### Crystals of three elements: band gap and effective hole mass

In this exercise we work with 11 crystals of three elements, whose band gap and effective hole mass were computed at the r2SCAN level in the unnamed code. All geometries come from an earlier relaxation with PBE. Mean atomic masses need no calculation of this kind, since they follow from the formula.

```
crystal         mean atomic mass (u)  band gap (eV)  hole mass (mₑ)
CaGe2O5 (P-1)                  33.17           3.03           2.683
MgZnO2 (Cm)                    30.42           2.37           0.971
HfTi3O8 (Immm)                 37.51           2.33           2.524
ScAuO2 (R-3m)                  68.48           2.20           0.436
HfSiC2 (P3m1)                  57.65           1.40           1.086
ScInO3 (P-3m1)                 41.55           1.11           2.386
Ga3As2P (Imm2)                 65.00           1.06           0.138
Si2PbN4 (Cc)                   45.63           1.03           1.227
Sc7AlN8 (C2/m)                 28.36           0.50           0.382
YSc7N8 (C2/m)                  32.23           0.38           0.354
MgCd5O6 (P3m1)                 56.86           0.35           0.384
```

Of all entries, CaGe2O5 shows the largest effective hole mass (2.683 mₑ), while Ga3As2P shows the smallest (0.138 mₑ). If the rows are compared pairwise, the one with the larger effective hole mass usually also has the larger band gap.

Compare ScInO3 with MgZnO2. With 2.386 mₑ against 0.971 mₑ, ScInO3 has the larger effective hole mass, and still its band gap is smaller: 1.11 eV against 2.37 eV. Turning to Si2PbN4 and ScAuO2, we meet another exception. The effective hole mass is larger for Si2PbN4 (1.227 mₑ) than for ScAuO2 (0.436 mₑ), yet the band gap of Si2PbN4 is smaller, at 1.03 eV compared with 2.20 eV for ScAuO2. If only the 6 crystals that contain oxygen are taken, the mean effective hole mass is 1.564 mₑ. Without them it is 0.637 mₑ.